## Calculated minimum direct gaps for crystals that contain oxygen

The table lists the minimum direct gaps of 15 crystals that contain oxygen, calculated with WC in Elk. The geometries come from a prior relaxation with PBEsol. The mean atomic masses were not computed but derived from the formulas.

| crystal | structure | minimum direct gap (eV) | mean atomic mass (u) |
|---|---|---|---|
| YAgSO | Pmm2 | 1.06 | 61.2 |
| LiCoO2 | R-3m | 1.09 | 24.5 |
| BaSnO3 | cubic perovskite | 1.31 | 60.8 |
| Ba2TaAlO6 | P4/mmm | 1.31 | 57.9 |
| ZrGeO3 | cubic perovskite | 1.80 | 42.4 |
| TiO2 | P4_2/mnm | 1.85 | 26.6 |
| BaTiO3 | cubic perovskite | 1.89 | 46.6 |
| YInO3 | P3m1 | 1.98 | 50.3 |
| SrSnO3 | cubic perovskite | 2.13 | 50.9 |
| NbAlO4 | P-4m2 | 2.26 | 30.6 |
| Y2SeO2 | P-3m1 | 2.37 | 57.8 |
| La2SeO2 | P-3m1 | 2.46 | 77.8 |
| LaYO3 | P3m1 | 4.34 | 55.2 |
| Y2O3 | P-3m1 | 4.56 | 45.2 |
| SiO2 | P4_2/mnm | 5.32 | 20.0 |

The table shows no clear relation between minimum direct gap and mean atomic mass. SiO2 has the largest minimum direct gap in the table (5.32 eV), and YAgSO has the smallest minimum direct gap (1.06 eV).